Calculations were carried out with Quantum ESPRESSO 7.5 at the PBEsol level for 9 films that contain nitrogen. The mean nearest-neighbour distance, electron affinity and minimum direct gap obtained are listed below.

```
crystal         crystal structure                    film  mean nearest-neighbour distance (Å)  electron affinity (eV)  minimum direct gap (eV)
Ba3GaN3(0001)                   –  8 Å, Ga at the surface                                 2.23                   2.364                     0.74
Sc4InN5(010)                 Immm                   4.5 Å                                 2.15                   2.911                     1.01
Sc3AlInN5(010)               Imm2                   4.5 Å                                 2.13                   2.888                     1.12
Sc2GaN3(001)               I4/mmm                   6.6 Å                                 2.10                   2.582                     0.89
Sc3Al2N5(001)                Immm                   7.6 Å                                 2.05                   2.894                     0.28
ScInN2(11-20)                P3m1                   3.5 Å                                 2.02                   2.970                     1.71
GaInN2(11-20)                   –  8 Å, In at the surface                                 1.96                   4.686                     0.76
Zn2NCl(010)                Pna2_1                   7.3 Å                                 1.95                   4.032                     2.45
AlGa2N3(11-20)               P3m1                   6.3 Å                                 1.86                   3.936                     1.98
```

Among the crystals listed, the mean nearest-neighbour distance is largest for Ba3GaN3(0001), at 2.23 Å, and smallest for AlGa2N3(11-20), at 1.86 Å. A larger electron affinity is, in most cases, accompanied by a smaller mean nearest-neighbour distance. Sc4InN5(010) goes against this: its electron affinity is larger than that of Sc2GaN3(001) (2.911 eV against 2.582 eV), yet its mean nearest-neighbour distance is larger (2.15 Å against 2.10 Å).